# Computed lattice parameter b and lattice parameter a for crystals of space group Pbam that contain oxygen

Below are 12 crystals of space group Pbam that contain oxygen with their lattice parameter b and lattice parameter a. We computed them with r2SCAN, using VASP.

```
crystal   b (Å)   a (Å)
Nb2O5     12.29  5.5080
Ba2PbO4   10.64  6.5341
V2O5      12.11  4.8611
Sr2PbO4   10.14  6.1827
Ca2PbO4    9.79  5.8529
Zn2SnO4    9.59  5.1978
PbZrO3    11.83  5.9146
Ca2SnO4    9.73  5.7629
Ta2O5     12.02  5.6430
Cd2PbO4    9.98  5.7103
Sr2Mn2O5  10.86  5.5286
Mg2SiO4    8.77  4.9820
```

The lattice parameter a and the lattice parameter b show no clear relation in this table. Going down the group gives a steady rise in lattice parameter a: V2O5 4.8611 Å, Nb2O5 5.5080 Å, Ta2O5 5.6430 Å. With 5.8529 Å and 5.9146 Å, Ca2PbO4 and PbZrO3 are nearly equal in lattice parameter a. Their lattice parameter b is not: 9.79 Å versus 11.83 Å. Across the table, the lattice parameter a ranges from 4.8611 Å for V2O5 to 6.5341 Å for Ba2PbO4.